Below are Debye temperature, Young's modulus, Poisson's ratio and mean nearest-neighbour distance for 9 crystals that contain sulfur, as obtained from calculations with MACE-MPA-0 in MACE 0.3.16.

| crystal | structure | elastic Debye temperature (K) | Young's modulus (GPa) | Poisson's ratio | mean nearest-neighbour distance (Å) |
|---|---|---|---|---|---|
| KLi2PS4 | I-42m | 328 | 39.33 | 0.2747 | 2.3150 |
| MgZn4S5 | Imm2 | 337 | 72.76 | 0.3205 | 2.3671 |
| Al2Ag2SeS3 | C2 | 242 | 46.30 | 0.3620 | 2.3774 |
| Mg2Zn2CdS5 | Imm2 | 306 | 59.67 | 0.3345 | 2.4284 |
| Li8SeS3 | Pm-3m | 506 | 70.20 | 0.1721 | 2.5070 |
| Mg8TeSe3S4 | P3m1 | 277 | 44.45 | 0.3496 | 2.5291 |
| Cd2Hg2SeS3 | R3m | 171 | 39.03 | 0.3601 | 2.5956 |
| Ge4Te3S | R3m | 188 | 40.40 | 0.2945 | 2.6793 |
| Pb4TeSeS2 | P2/m | 181 | 55.97 | 0.2836 | 3.0587 |

The data show a tendency for mean nearest-neighbour distance to decrease as Debye temperature increases: entries with a higher Debye temperature mostly have a smaller mean nearest-neighbour distance. The tendency does not hold for Li8SeS3 compared with KLi2PS4. With Debye temperature values of 506 K and 328 K, their mean nearest-neighbour distances are 2.5070 Å and 2.3150 Å, so the mean nearest-neighbour distance of Li8SeS3 is larger. The results do not address whether each crystal can be made. Not all of them have been made, and some exist only on paper.